# Values of formation energy, effective electron mass, maximum zone-centre phonon frequency without LO shift and lattice parameter a across crystals of space group P-6m2 that contain selenium

We report the calculated formation energy, effective electron mass, maximum zone-centre phonon frequency without LO shift and lattice parameter a of 8 crystals of space group P-6m2 that contain selenium. All values come from r2SCAN+D3(BJ) runs in VASP.

| crystal | formation energy (eV/atom) | electron mass (mₑ) | max. phonon at Γ, no LO shift (cm⁻¹) | a (Å) |
|---|---|---|---|---|
| In2TeSe | -0.54 | 0.10 | 216.0 | 4.17 |
| InSe | -0.66 | 0.12 | 229.1 | 4.02 |
| In2SeS | -0.70 | 0.15 | 281.2 | 3.95 |
| Ga2TeSe | -0.52 | 0.14 | 301.0 | 3.92 |
| Al2TeSe | -0.59 | 0.56 | 456.0 | 3.91 |
| GaSe | -0.68 | 0.14 | 310.3 | 3.75 |
| Al2SeS | -0.92 | 0.51 | 488.4 | 3.65 |
| MoTeSe | -0.50 | 0.64 | 342.1 | 3.41 |

MoTeSe has the largest effective electron mass in the table at 0.64 mₑ, while In2TeSe has the smallest at 0.10 mₑ. In most cases, the effective electron mass is larger where the maximum zone-centre phonon frequency without LO shift is higher. The trend does not hold for Al2SeS and MoTeSe. Although the maximum zone-centre phonon frequency without LO shift of Al2SeS is higher (488.4 cm⁻¹ versus 342.1 cm⁻¹), its effective electron mass, 0.51 mₑ, is smaller than that of MoTeSe, 0.64 mₑ. Along the series Al2TeSe 0.56 mₑ, Ga2TeSe 0.14 mₑ, In2TeSe 0.10 mₑ, where one element moves down its group, the effective electron mass falls at each step.